The table lists the calculated density, density of states near the Fermi level and formation energy of 16 crystals that contain lithium, obtained with PBE in CP2K.

```
crystal            density (g/cm³)  DOS within 0.2 eV of the Fermi level (states/eV per atom)  formation energy (eV/atom)
Li2BC2 (I4/mmm)                1.6                                                      0.292                        0.70
LiAg2 (P-3m1)                  7.3                                                      0.285                       −0.12
Li2TaNbSe6 (R-3)               5.7                                                      0.120                       −0.76
LiHf5 (P-62m)                 11.4                                                      1.170                        0.19
LiCdAg2 (Heusler)              7.7                                                      0.313                       −0.18
LiMgCdPd (F-43m)               6.0                                                      0.365                       −0.46
LiPbN (P4_2/mmc)               7.2                                                      0.262                        0.22
Li2Cu2WS4 (I-42m)              4.6                                                      0.822                       −0.45
Li2Pt (P6/mmm)                 8.5                                                      0.238                       −0.53
LiIn2Ge (Heusler)              5.6                                                      0.534                       −0.04
Li3Ag (I4/mmm)                 3.1                                                      0.362                       −0.14
Li3Al (I4/mmm)                 1.2                                                      0.392                       −0.09
LiNiSe2S2 (P2/m)               4.3                                                      0.585                       −0.40
LiPb2C4 (Amm2)                 5.2                                                      0.330                        0.68
LiNiAsO4 (I-4)                 3.7                                                      0.745                       −1.18
LiSi2C4 (Amm2)                 2.1                                                      0.180                        0.40
```

No clear relation between formation energy and density of states near the Fermi level appears in these data. In the table, the highest density of states near the Fermi level belongs to LiHf5 (1.170 states/eV per atom) and the lowest density of states near the Fermi level to Li2TaNbSe6 (0.120 states/eV per atom).

With PBE, volumes usually come out slightly too large and densities slightly too low.